### Band gap and lattice parameter a of crystals of space group F-43m that contain oxygen

Listed here are 10 crystals of space group F-43m that contain oxygen together with their band gap and lattice parameter a, each value having been calculated at the PBE level in VASP.

```
crystal     band gap (eV)  a (Å)
SrCaHfBiO6            0.0   8.48
BaSrTiNbO6            0.0   8.12
MgCdCo4O8             0.6   8.31
MgZnRh4O8             0.8   8.62
SrHfMoO6              1.4   7.99
NaSrLaWO6             2.5   8.57
RbSrLaWO6             2.5   8.64
KSrLaWO6              2.5   8.61
BaCaYNbO6             3.0   8.43
CaZrSnPbO6            3.2   8.25
```

Within this set, the band gap does not follow the lattice parameter a in any recognizable way.

With PBE, band gaps typically come out smaller than measured.